Using GPAW 26.7.0, we computed the band gaps of 9 crystals of space group R-3m at the LDA level. The results are listed in the table. Structural relaxation had been carried out separately with r2SCAN+D3(BJ) before the properties were computed. The column for the mean atomic mass contains values derived from the chemical formulae, not from the calculations.

```
crystal,mean atomic mass (u),band gap (eV)
In2Te3,122.49,0.0
Zr3TiTe8,111.86,0.0
HfSe2,112.14,0.3
SnSe2,92.22,0.5
InS,73.44,0.5
AlTe,77.29,0.9
SnS2,60.94,1.2
GaS,50.89,1.4
BeTe,68.31,2.6
```

In general, the mean atomic mass decreases as the band gap increases, so that a larger band gap mostly goes with a lower mean atomic mass. This trend is not without exceptions. HfSe2 has a larger band gap than Zr3TiTe8 (0.3 eV against 0.0 eV), yet its mean atomic mass is higher (112.14 u against 111.86 u).